Minimum optical phonon frequency, maximum zone-centre phonon frequency without LO shift and density of crystals of space group I-4m2

For 8 crystals of space group I-4m2, minimum optical phonon frequency, maximum zone-centre phonon frequency without LO shift and density were computed at the PET-OMAD-S level with UPET, as listed below. The mean atomic mass is derived from the composition alone, not from the calculations.

```json
[
  {"crystal": "Lu2H2C", "min. optical phonon at Γ (cm⁻¹)": 101.7, "max. phonon at Γ, no LO shift (cm⁻¹)": 1619.5, "density (g/cm³)": 6.4, "mean atomic mass (u)": 73},
  {"crystal": "Al2GaN3", "min. optical phonon at Γ (cm⁻¹)": 203.8, "max. phonon at Γ, no LO shift (cm⁻¹)": 758.8, "density (g/cm³)": 4.3, "mean atomic mass (u)": 28},
  {"crystal": "HfTiO4", "min. optical phonon at Γ (cm⁻¹)": -90.3, "max. phonon at Γ, no LO shift (cm⁻¹)": 671.9, "density (g/cm³)": 6.4, "mean atomic mass (u)": 48},
  {"crystal": "Mg4SbNCl2", "min. optical phonon at Γ (cm⁻¹)": -213.0, "max. phonon at Γ, no LO shift (cm⁻¹)": 655.7, "density (g/cm³)": 3.3, "mean atomic mass (u)": 38},
  {"crystal": "ZrZnAgC2", "min. optical phonon at Γ (cm⁻¹)": 70.8, "max. phonon at Γ, no LO shift (cm⁻¹)": 647.5, "density (g/cm³)": 5.2, "mean atomic mass (u)": 58},
  {"crystal": "Mg4AsNCl2", "min. optical phonon at Γ (cm⁻¹)": -176.8, "max. phonon at Γ, no LO shift (cm⁻¹)": 629.7, "density (g/cm³)": 3.0, "mean atomic mass (u)": 32},
  {"crystal": "Al2GaP3", "min. optical phonon at Γ (cm⁻¹)": 103.6, "max. phonon at Γ, no LO shift (cm⁻¹)": 441.6, "density (g/cm³)": 2.9, "mean atomic mass (u)": 36},
  {"crystal": "Al2GaAs3", "min. optical phonon at Γ (cm⁻¹)": 75.7, "max. phonon at Γ, no LO shift (cm⁻¹)": 375.1, "density (g/cm³)": 4.2, "mean atomic mass (u)": 58}
]
```

Of all entries, Lu2H2C reaches the highest maximum zone-centre phonon frequency without LO shift (1619.5 cm⁻¹), while Al2GaAs3 has the lowest (375.1 cm⁻¹). A higher maximum zone-centre phonon frequency without LO shift tends to go with a higher density in this set.

Compare Mg4AsNCl2 with Al2GaAs3: maximum zone-centre phonon frequency without LO shift 629.7 cm⁻¹ and 375.1 cm⁻¹, density 3.0 g/cm³ and 4.2 g/cm³. Here the higher maximum zone-centre phonon frequency without LO shift comes with the lower density. The maximum zone-centre phonon frequency without LO shift barely differs between Mg4SbNCl2 (655.7 cm⁻¹) and ZrZnAgC2 (647.5 cm⁻¹). The density does: 3.3 g/cm³ against 5.2 g/cm³. Maximum zone-centre phonon frequency without LO shift down the group, one element varied: Al2GaN3 758.8 cm⁻¹, Al2GaP3 441.6 cm⁻¹, Al2GaAs3 375.1 cm⁻¹. Each step is a decrease.

The table lists imaginary phonon frequencies as negative numbers. Any such entry means the structure is not stable in this form.